Calculations with r2SCAN in the unnamed plane-wave code supply the maximum shift of a host atom and outward shift of the neighbours of the 8 point defects in crystals that contain tin gathered in the following table.

```
crystal,crystal structure,defect,max. shift of a host atom (Å),mean outward shift of neighbours (Å)
NiCuAgSn,P2_1/m,"Sn vacancy, cell of 31 atoms",2.543,-0.29
Ba3Sn2PbO9,P-3m1,"Sn vacancy, cell of 29 atoms",0.227,0.11
Ge3SnTe3Se,Pm,"Ge vacancy (site 2 of 3), cell of 31 atoms",0.466,0.05
CuPd2Sn,P4/mmm,"Sn vacancy, cell of 31 atoms",0.096,-0.05
SnPb4TeSe4,Cm,"Pb-on-Se antisite (site 2 of 4), cell of 30 atoms",0.086,0.05
CdSn3Se4,R-3m,"Se-on-Sn antisite (site 2 of 2), cell of 32 atoms",0.379,0.04
SiGe2Sn,P3m1,"Si-on-Ge antisite (site 4 of 4), cell of 32 atoms",0.041,-0.04
Ba2ZrSnO6,P4/mmm,"O vacancy (next to 2 Zr), cell of 29 atoms",0.040,-0.01
```

With 2.543 Å, the Sn vacancy in NiCuAgSn has the largest maximum shift of a host atom in the table, and the O vacancy in Ba2ZrSnO6 has the smallest, at 0.040 Å. Judging from this table, the outward shift of the neighbours says little about the maximum shift of a host atom.